Volume per atom and maximum atomic spin moment of crystals of space group R-3c

The table lists the volume per atom and maximum atomic spin moment of 11 crystals of space group R-3c, calculated with PBE+U in VASP 6.6.1. The mean atomic masses are determined by the formulas, not by the calculations.

```
crystal	mean atomic mass (u)	volume per atom (Å³)	max. spin moment of an atom (μB)
Ca4MnO6	28.29	12.62	3.1
CdFe2B2O7	29.81	14.33	4.2
Sr3AlCoO6	40.43	12.69	0.0
Ba3ScFeO6	55.34	15.85	4.2
Ba3GaNiO6	57.85	15.07	1.5
Ba3YFeO6	59.34	16.56	4.2
Ba3CrCdO6	61.13	16.15	2.0
Ba3LaFeO6	63.89	17.25	4.2
RbK3EuBr6	75.83	38.54	6.7
NiRhPb3O6	79.93	14.52	1.8
Eu2Al3Cd6	96.30	24.07	6.8
```

Sorted by volume per atom, the crystals fall roughly into the same order by mean atomic mass. A larger volume per atom usually comes with a higher mean atomic mass. The tendency does not hold for Ba3YFeO6 and NiRhPb3O6. The volume per atom of Ba3YFeO6, 16.56 Å³, is larger than that of NiRhPb3O6, 14.52 Å³, but its mean atomic mass, 59.34 u, is lower than the 79.93 u of NiRhPb3O6.

The volume per atom increases at each step of the series Ba3ScFeO6 15.85 Å³, Ba3YFeO6 16.56 Å³, Ba3LaFeO6 17.25 Å³, in which only one element changes, moving down a group of the periodic table. Of the crystals listed, RbK3EuBr6 has the largest volume per atom, 38.54 Å³, and Ca4MnO6 has the smallest, 12.62 Å³.